**Crystals that contain oxygen and their density and elastic constant C33**

Table entries give the density and elastic constant C33 for 9 crystals that contain oxygen. These values come from rigid-ion Morse calculations carried out in LAMMPS 22 Jul 2025.

| crystal | density (g/cm³) | C33 (GPa) |
|---|---|---|
| SiO2 (rutile) | 4.0 | 601.70 |
| Mg4ZnO5 (I4/m) | 4.3 | 298.52 |
| Ba3Zr2SnO9 (P-3m1) | 6.5 | 286.69 |
| BaCaSn2O6 (P4mm) | 6.3 | 262.34 |
| Ca3Zn2O5 (R-3m) | 4.7 | 245.03 |
| CaZnO2 (P-6m2) | 4.0 | 235.09 |
| ZrTiCoNiO6 (R3) | 5.3 | 227.96 |
| Sc2ZnSnO6 (P-6m2) | 5.0 | 223.50 |
| Mg4SiSnO8 (I-4) | 3.5 | 146.14 |

No clear trend connects the elastic constant C33 with the density here. The elastic constant C33 ranges from 146.14 GPa for Mg4SiSnO8 to 601.70 GPa for SiO2.